The following 10 ruthenium-doped crystals are listed with their density of states near the Fermi level and substitution energy, as calculated in Quantum ESPRESSO with PBEsol.

| crystal | crystal structure | defect | DOS within 0.4 eV of the Fermi level (states/eV per atom) | substitution energy (eV) |
|---|---|---|---|---|
| In4Sb3As | P3m1 | Ru-doped, cell of 32 atoms | 0.181 | 1.9 |
| CoNi3Si8 | Cmmm | Ru-doped, cell of 24 atoms | 0.221 | 0.3 |
| CoNiSi4 | R-3m | Ru-doped, cell of 24 atoms | 0.229 | 0.9 |
| Al3Ir | Cu3Au type | Ru-doped, cell of 32 atoms | 0.292 | 0.5 |
| HfMoCN | P-6 | Ru-doped, cell of 36 atoms | 0.293 | 2.0 |
| MnAl6 | Cmcm | Ru-doped, cell of 28 atoms | 0.301 | −1.1 |
| TiFe | CsCl type | Ru-doped, cell of 32 atoms | 0.387 | −0.5 |
| MnBe2Co | Heusler | Ru-doped, cell of 32 atoms | 0.468 | 0.4 |
| VO2 | P4_2/mnm | Ru-doped, cell of 24 atoms | 0.515 | 3.8 |
| PdIrGe | P4/nmm | Ru-doped, cell of 24 atoms | 0.716 | 0.4 |

In this table, density of states near the Fermi level does not follow substitution energy in any clear way. The density of states near the Fermi level of Ru-doped PdIrGe, 0.716 states/eV per atom, is the highest in the table. That of Ru-doped In4Sb3As, 0.181 states/eV per atom, is the lowest. Neutral defects only. The reference for exchanged atoms is the pure elements.